Table of band gap, density and volume per atom for crystals that contain calcium

The table lists the band gap, density and volume per atom of 10 crystals that contain calcium. All values were calculated with PBEsol in VASP. Band gaps calculated with PBEsol are usually smaller than measured ones. Not every crystal listed has necessarily been made. Some exist only on paper. Calculations of this kind cannot decide the question.

| crystal | structure | band gap (eV) | density (g/cm³) | volume per atom (Å³) |
|---|---|---|---|---|
| Ca3Ta4SnO14 | R-3m | 1.3 | 6.87 | 13.0 |
| CaMoSnO6 | P312 | 2.0 | 4.87 | 13.3 |
| CaTaSbO6 | F-43m | 3.1 | 6.06 | 13.4 |
| CaGaTlN2 | Cm | 0.6 | 7.72 | 14.7 |
| Ba2Ca2Mn3HgO8 | P4/mmm | 0.0 | 5.92 | 14.9 |
| CaC2 | R-3m | 2.5 | 2.15 | 16.5 |
| CaGa2CdPd | P4/nmm | 0.0 | 6.57 | 20.1 |
| Ca2AuC | Cmcm | 0.0 | 5.91 | 20.3 |
| SrCa3As2H2 | Fmmm | 0.0 | 3.33 | 22.4 |
| Ca3Y3Sn2 | Pmmm | 0.0 | 4.56 | 28.4 |

Ca3Y3Sn2 has the largest volume per atom of the table, 28.4 Å³. Ca3Ta4SnO14 has the smallest, 13.0 Å³. Where the band gap is larger, the volume per atom is mostly smaller. CaTaSbO6 and Ca3Ta4SnO14 go against this tendency. CaTaSbO6 has the larger band gap, 3.1 eV against 1.3 eV. Yet its volume per atom is larger, 13.4 Å³ against 13.0 Å³. Split the table into the 4 crystals that contain oxygen and the others. The mean volume per atom is 13.7 Å³ in the first group. It is 20.4 Å³ in the second.